**Computed surface energy, work function and mean nearest-neighbour distance of films with (001) faces that contain germanium**

The table below lists the surface energy, work function and mean nearest-neighbour distance of 7 films with (001) faces that contain germanium, all calculated with LDA in GPAW.

| crystal | crystal structure | film | surface energy (J/m²) | work function (eV) | mean nearest-neighbour distance (Å) |
|---|---|---|---|---|---|
| RuGe(001) | P2_13 | 9.6 Å | 2.018 | 4.9 | 2.435 |
| PtGe(001) | Pnma | 6.0 Å | 1.394 | 4.9 | 2.480 |
| Co2SiGe(001) | P2_1 | 17.8 Å | 2.375 | 4.8 | 2.282 |
| WSiGe(001) | Cmcm | 11.5 Å | 2.303 | 4.6 | 2.543 |
| W3Si4Ge2(001) | C2/m | 13.7 Å | 2.275 | 4.6 | 2.543 |
| HfGe2(001) | Cmcm | 7.4 Å | 1.462 | 4.4 | 2.601 |
| TiSiGe(001) | C2/c | 10.7 Å | 2.016 | 4.1 | 2.528 |

Crystals with a larger mean nearest-neighbour distance mostly had a smaller work function. The tendency did not hold for PtGe(001) and Co2SiGe(001). Although the mean nearest-neighbour distance of PtGe(001) was larger (2.480 Å, compared with 2.282 Å), its work function came out larger (4.9 eV, compared with 4.8 eV).